Given below: density of states near the Fermi level and maximum atomic spin moment of 8 crystals of space group Cmmm. All values were calculated with PBEsol, using VASP 6.6.1. All structures were first relaxed with PBE.

| crystal | DOS within 0.2 eV of the Fermi level (states/eV per atom) | max. spin moment of an atom (μB) |
|---|---|---|
| NbRuO4 | 0.6 | 0.75 |
| MnFe4Co3 | 0.6 | 2.64 |
| ZrV3N4 | 0.7 | 0.69 |
| Mn2Co2N | 0.7 | 2.52 |
| Fe3Co2Pt | 1.0 | 2.83 |
| Fe4Co3Pd | 1.0 | 2.83 |
| Fe4Co3Pt | 1.0 | 2.82 |
| Fe4Co3Ni | 1.0 | 2.76 |

Maximum atomic spin moment and density of states near the Fermi level mostly rise together: a larger maximum atomic spin moment usually means a higher density of states near the Fermi level. An exception: the maximum atomic spin moment of MnFe4Co3 is larger than that of ZrV3N4 (2.64 μB against 0.69 μB), but its density of states near the Fermi level is lower (0.6 states/eV per atom against 0.7 states/eV per atom). In the series Fe4Co3Ni 2.76 μB, Fe4Co3Pd 2.83 μB, Fe4Co3Pt 2.82 μB, one element moves down its group, but the maximum atomic spin moment neither rises nor falls throughout. For the 5 crystals that contain iron, the maximum atomic spin moment averages 2.78 μB. For the remaining crystals it averages 1.32 μB.